## Change in volume per atom and distance to the site's neighbours of point defects in crystals that contain gallium: Calculated Values

This table covers 16 point defects in crystals that contain gallium. Their change in volume per atom and distance to the site's neighbours come from r2SCAN+D4 calculations run in the unnamed code.

| crystal | crystal structure | defect | change in volume (%) | mean distance to neighbours (Å) |
|---|---|---|---|---|
| AlGa3PN3 | Cm | 16.7% Zn | -1.59 | 2.109 |
| Al4Ga2As3P3 | P3m1 | Be-doped, cell of 48 atoms | -1.12 | 2.247 |
| AlGa2SbAs2 | P3m1 | 25% Zn | -1.03 | 2.569 |
| GaSe | P-6m2 | Ag-doped, cell of 32 atoms | -0.53 | 2.522 |
| Ga3InSb4 | Cm | Cd-doped, cell of 32 atoms | -0.47 | 2.747 |
| Ga2TeSe | R3m | Cl-doped, −0.5% biaxial strain in the (0001) plane, cell of 28 atoms | -0.37 | 2.611 |
| AlGaBAs3 | P3m1 | Zn-doped, cell of 54 atoms | -0.33 | 2.375 |
| Th2Ga | I4/mcm | Si-doped, cell of 24 atoms | -0.16 | 3.109 |
| GaInCuAgTe4 | I-4 | 20% Hg | 0.69 | 2.800 |
| InGaZnO4 | R3m | As-doped, cell of 28 atoms | 0.77 | 2.237 |
| GaCuS2 | Pmn2_1 | As-doped, cell of 32 atoms | 0.88 | 2.366 |
| AgGaS2 | I-42d | 10% In | 1.35 | 2.460 |
| Ga3InSe3S | P3m1 | I-doped, cell of 32 atoms | 1.61 | 2.779 |
| Ga3InSeS3 | P3m1 | I-doped, cell of 32 atoms | 1.72 | 2.840 |
| Ga2CuAsSe2 | I-4m2 | Bi-doped, cell of 30 atoms | 2.20 | 2.645 |
| Ca2Ga2O5 | Ima2 | S-doped, cell of 36 atoms | 4.37 | 2.244 |

Across the table, the distance to the site's neighbours says little about the change in volume per atom. For Be-doped Al4Ga2As3P3, the distance to the site's neighbours is 2.247 Å and the change in volume per atom -1.12 %. For S-doped Ca2Ga2O5, these are 2.244 Å and 4.37 %, close in the first but not in the second. Averaged over the 4 crystals that contain aluminium, the change in volume per atom is -1.02 %, against 1.01 % for the rest. At 4.37 %, the change in volume per atom of S-doped Ca2Ga2O5 is the largest in the set, and at -1.59 %, that of AlGa3PN3 with 16.7% Zn is the smallest.